### Computed transverse speed of sound, elastic constant C13 and elastic constant C44 in crystals that contain indium

For 12 crystals that contain indium, the transverse speed of sound, elastic constant C13 and elastic constant C44 were calculated with MACE-MPA-0, using MACE. The values are collected below. The mean atomic mass is read off the formula, so it does not depend on the calculations.

```
crystal    structure  mean atomic mass (u)  transverse speed of sound (km/s)  C13 (GPa)  C44 (GPa)
AlInSe3          R32                  75.7                              1.87       38.4      15.04
AlIn2Sb3        P3m1                 103.7                              1.92       24.6      16.01
InBSbAs          R3m                  80.6                              1.93       39.4      18.61
GaInAg2S4      I-42m                  66.1                              1.99       47.0      24.13
AlInCdO4         R3m                  45.5                              2.66      107.8      30.21
AlInP2          P3m1                  50.9                              3.14       44.2      30.89
Sc3In2N5         R3m                  43.5                              2.95       81.5      35.53
LaInPd         P-62m                 120.0                              1.84       55.2      38.20
In4AsP3         R-3m                  78.4                              2.33       56.2      38.33
ScIn3O6           R3                  48.5                              3.22      103.5      63.55
Sc2GaInO6      P-6m2                  37.0                              3.56      110.0      79.80
Al3In2N5        R-3m                  38.1                              4.60      100.5     121.30
```

As a tendency, the crystals with the higher elastic constants C13 are also those with the higher elastic constants C44, with some exceptions. One case against the tendency: AlInCdO4 has an elastic constant C13 of 107.8 GPa and In4AsP3 one of 56.2 GPa, but the elastic constant C44 of AlInCdO4 (30.21 GPa) is lower than that of In4AsP3 (38.33 GPa).